### Tabulated band gap and density of crystals of space group C2/m that contain nitrogen

Calculations with LDA, carried out in VASP, provide the band gap and density of the 10 crystals of space group C2/m that contain nitrogen listed below. The mean atomic mass listed in the table is obtained from the formula and not from the calculations.

| crystal | band gap (eV) | density (g/cm³) | mean atomic mass (u) |
|---|---|---|---|
| HfTi5N6 | 0.00 | 7.32 | 41.8 |
| HfNb5N6 | 0.00 | 9.59 | 60.6 |
| Sc2Al2InN5 | 1.07 | 5.39 | 32.9 |
| Sc2BN3 | 0.00 | 3.98 | 23.8 |
| CrMo3N2 | 0.00 | 9.21 | 61.3 |
| TaMo3N2 | 0.00 | 11.56 | 82.8 |
| Zr4Hf2C3N3 | 0.00 | 9.29 | 66.7 |
| Sc3GaIn2N6 | 0.50 | 6.43 | 43.2 |
| Sc4AlN5 | 0.00 | 4.42 | 27.7 |
| Sc2AlN3 | 0.15 | 4.37 | 26.5 |

- A tendency is apparent: where the mean atomic mass is higher, the density is usually higher as well.
- The tendency is not followed by CrMo3N2 and HfNb5N6. Here CrMo3N2 has the higher mean atomic mass, 61.3 u compared with 60.6 u, while its density of 9.21 g/cm³ is lower than the value of 9.59 g/cm³ for HfNb5N6.
- Although the atoms of CrMo3N2 are heavier, its density is lower than that of HfNb5N6. This follows from the larger volume per atom: 11.050 Å³ for CrMo3N2 and 10.496 Å³ for HfNb5N6.